# Band gap and volume per atom for a set of crystals that contain bromine

In this exercise we work with 8 crystals that contain bromine, whose band gap and volume per atom were computed at the rev-vdW-DF2 level in Quantum ESPRESSO. The mean atomic mass is not a calculated result: it follows directly from the formula.

```
crystal,band gap (eV),volume per atom (Å³),mean atomic mass (u)
TeBr (C2/m),0.6,33.18,103.75
GeBr4 (P2_1/c),2.6,34.28,78.45
PbBr4 (P-43m),0.2,36.03,105.36
CuBr2 (C2/m),0.0,24.68,74.45
PdBr2 (C2/c),0.5,27.29,88.74
HBr (P6_3/mmc),1.0,17.69,40.46
HgBr2 (P4_2/nmc),1.2,33.32,120.13
PBr5 (P4/nmm),0.0,31.41,71.75
```

The volume per atom ranges from 17.69 Å³ for HBr up to 36.03 Å³ for PbBr4. Next, set volume per atom against mean atomic mass. On the whole, the crystals with a larger volume per atom are those with a higher mean atomic mass. Compare GeBr4 with TeBr. With 34.28 Å³ against 33.18 Å³, GeBr4 has the larger volume per atom, and still its mean atomic mass is lower: 78.45 u against 103.75 u.